Calculations with PBEsol in Quantum ESPRESSO were carried out for 6 crystals that contain titanium, and the resulting Drude plasma energy, product of resistivity and mean free path and mean nearest-neighbour distance are collected in the table.

```
crystal  structure  Drude plasma energy (eV)  resistivity × mean free path (×10⁻¹⁶ Ω m²)  mean nearest-neighbour distance (Å)
TiCo     CsCl type                      5.40                                         6.6                                 2.54
TiAl2W        Cmmm                      4.84                                        12.8                                 2.73
TiOs     CsCl type                      4.66                                        18.1                                 2.65
TiAlNi2    Heusler                      4.26                                         8.9                                 2.52
TiWC         I-4m2                      3.19                                        15.1                                 2.04
TiSiC        I-4m2                      2.90                                        15.1                                 1.94
```

A higher Drude plasma energy mostly goes together with a larger mean nearest-neighbour distance in this table. An exception is found for TiCo and TiAl2W: TiCo has the higher Drude plasma energy of the two (5.40 eV against 4.84 eV), yet its mean nearest-neighbour distance is smaller (2.54 Å against 2.73 Å). The largest mean nearest-neighbour distance in the table is found for TiAl2W (2.73 Å), and the smallest mean nearest-neighbour distance for TiSiC (1.94 Å).